Surface energy and density of states near the Fermi level for films with (110) faces

Here we look at 12 films with (110) faces. Their surface energy and density of states near the Fermi level were calculated with PBEsol, using GPAW, and are collected in the table.

```
crystal         crystal structure    film  surface energy (J/m²)  DOS within 0.2 eV of the Fermi level (states/eV per atom)
PtReTe2S2(110)               Imm2  15.3 Å                  0.445                                                        0.4
LiMg(110)               CsCl type  19.4 Å                  0.737                                                        0.5
NiPdSiGe(110)                Pmm2   9.3 Å                  0.907                                                        0.3
TaMo2SbN2(110)               P4mm   6.5 Å                  1.185                                                        0.5
TiAl(110)                    Pmmm   9.5 Å                  1.588                                                        1.1
ZnCo2Ge(110)              Heusler   6.0 Å                  1.688                                                        1.0
Ti2VC2N(110)                 I4mm   4.2 Å                  1.764                                                        0.5
MoC(110)              zinc blende   9.9 Å                  2.027                                                        0.6
FeNi(110)                  P4/mmm   5.1 Å                  2.697                                                        1.2
ZrN(110)                rock salt   9.6 Å                  2.849                                                        0.3
NiRu(110)                  P4/mmm   7.2 Å                  2.950                                                        1.7
NbC(110)                rock salt  11.0 Å                  3.391                                                        0.4
```

Knowing the density of states near the Fermi level of a crystal here tells us little about its surface energy. If we separate the 3 crystals that contain nickel from the rest, the mean density of states near the Fermi level is 1.1 states/eV per atom for the first group and 0.6 states/eV per atom for the second.